Minimum direct gaps for crystals of space group I4/mmm

The table lists the minimum direct gaps of 12 crystals of space group I4/mmm, calculated with r2SCAN in the unnamed code. The structures used here are those relaxed with PBEsol. Mean atomic mass is derived from composition and is not a calculated result.

\begin{tabular}{lrr}
\hline
crystal & minimum direct gap (eV) & mean atomic mass (u) \\
\hline
Li3SbO4 & 2.916 & 26 \\
Ba3In2O6 & 1.974 & 67 \\
Sr2ZnH6 & 3.052 & 27 \\
Sc2Pb3O5F2 & 2.860 & 69 \\
BaMn2As2 & 0.500 & 79 \\
Ba2ZnH6 & 3.046 & 38 \\
Ba2Ca3As2O2 & 1.505 & 64 \\
In2Pb3O5F2 & 2.553 & 81 \\
Sr2TiO4 & 2.584 & 41 \\
Sr2ZrO4 & 3.881 & 47 \\
Ba2Zn3As2O2 & 0.718 & 73 \\
Zr2Pb3Se7 & 0.720 & 113 \\
\hline
\end{tabular}

Where the mean atomic mass is higher, the minimum direct gap is mostly smaller. Sr2ZrO4 is an exception: its mean atomic mass is higher than that of Li3SbO4 (47 u against 26 u), yet its minimum direct gap is larger (3.881 eV against 2.916 eV). The minimum direct gap is largest for Sr2ZrO4 and smallest for BaMn2As2, at 3.881 eV and 0.500 eV. The 3 crystals that contain arsenic have a mean minimum direct gap of 0.908 eV, the others one of 2.621 eV.